The table lists the Fermi velocities of 16 crystals that contain aluminium, calculated with BLYP in SIESTA 5.4.2. Before these calculations, all structures were relaxed with PBEsol. Unlike the other columns, the mean atomic mass does not come from the calculations but from the formula.

| crystal | structure | mean atomic mass (u) | mean Fermi velocity (×10⁵ m/s) |
|---|---|---|---|
| NbAlRu2 | P4/mmm | 80.51 | 5.3 |
| AlPb | C2/m | 117.09 | 11.1 |
| NbAlCu2 | Heusler | 61.75 | 2.9 |
| AlCu | CsCl type | 45.26 | 9.1 |
| AlCo | CsCl type | 42.96 | 3.0 |
| TiAlRu2 | P4/mmm | 69.25 | 4.4 |
| AlRu2Mo | P4/mmm | 81.27 | 3.8 |
| AlW2 | Fmmm | 131.55 | 5.7 |
| AlNi | CsCl type | 42.84 | 7.3 |
| AlPd2Ge | C222 | 78.11 | 6.0 |
| Al2CuAg | P-6m2 | 56.34 | 8.7 |
| AlFe2Co | P4/mmm | 49.40 | 2.5 |
| AlIr | CsCl type | 109.60 | 3.9 |
| Al2CuRu | P4/mmm | 54.64 | 6.8 |
| MnAl | CsCl type | 40.96 | 2.7 |
| Sc2ZnAl | Heusler | 45.57 | 3.3 |

Sorting by mean atomic mass leaves the Fermi velocity without a recognizable pattern. The highest Fermi velocity belongs to AlPb and the lowest Fermi velocity to AlFe2Co. For AlCu and Sc2ZnAl the mean atomic mass nearly matches (45.26 u, 45.57 u), while the Fermi velocity clearly does not (9.1 ×10⁵ m/s, 3.3 ×10⁵ m/s).